### Table of band gap and mean nearest-neighbour distance for crystals that contain selenium

I computed the band gap and mean nearest-neighbour distance of 12 crystals that contain selenium at the r2SCAN level with VASP, and the table below summarizes the values.

```json
[
  {"crystal": "SiSe2", "structure": "P6_222", "band gap (eV)": 1.3, "mean nearest-neighbour distance (Å)": 2.298},
  {"crystal": "Zn5SeS4", "structure": "Imm2", "band gap (eV)": 2.4, "mean nearest-neighbour distance (Å)": 2.342},
  {"crystal": "Hg2GeSe4", "structure": "I-4", "band gap (eV)": 0.8, "mean nearest-neighbour distance (Å)": 2.471},
  {"crystal": "Al2GaAg3Se6", "structure": "C2", "band gap (eV)": 0.9, "mean nearest-neighbour distance (Å)": 2.472},
  {"crystal": "Mg3HgSe2S2", "structure": "P3m1", "band gap (eV)": 1.5, "mean nearest-neighbour distance (Å)": 2.500},
  {"crystal": "NaLiSe2", "structure": "P-6m2", "band gap (eV)": 0.7, "mean nearest-neighbour distance (Å)": 2.657},
  {"crystal": "Pd2Bi2TeSe", "structure": "P2_1", "band gap (eV)": 0.0, "mean nearest-neighbour distance (Å)": 2.725},
  {"crystal": "CaMn2Se3", "structure": "P-3m1", "band gap (eV)": 0.7, "mean nearest-neighbour distance (Å)": 2.774},
  {"crystal": "AlSnAsSe", "structure": "P4/mmm", "band gap (eV)": 0.0, "mean nearest-neighbour distance (Å)": 2.807},
  {"crystal": "GeBi2Te2Se2", "structure": "I-4m2", "band gap (eV)": 0.0, "mean nearest-neighbour distance (Å)": 2.921},
  {"crystal": "HgPb2Se3", "structure": "Immm", "band gap (eV)": 0.0, "mean nearest-neighbour distance (Å)": 2.936},
  {"crystal": "Sn3Pb4Se7", "structure": "R-3m", "band gap (eV)": 0.1, "mean nearest-neighbour distance (Å)": 3.035}
]
```

Of the crystals in the table, Sn3Pb4Se7 has the largest mean nearest-neighbour distance (3.035 Å) and SiSe2 the smallest (2.298 Å). In general, the band gap is smaller where the mean nearest-neighbour distance is larger, though not in every case. For Sn3Pb4Se7 and Pd2Bi2TeSe, the trend is reversed: Sn3Pb4Se7 has the larger mean nearest-neighbour distance of the two (3.035 Å and 2.725 Å), but the band gap of Sn3Pb4Se7 (0.1 eV) is larger than that of Pd2Bi2TeSe (0.0 eV). Likewise, Mg3HgSe2S2 does not follow the trend when compared with Hg2GeSe4. With a mean nearest-neighbour distance of 2.500 Å, Mg3HgSe2S2 exceeds the 2.471 Å of Hg2GeSe4, while its band gap (1.5 eV) is larger than the 0.8 eV found for Hg2GeSe4.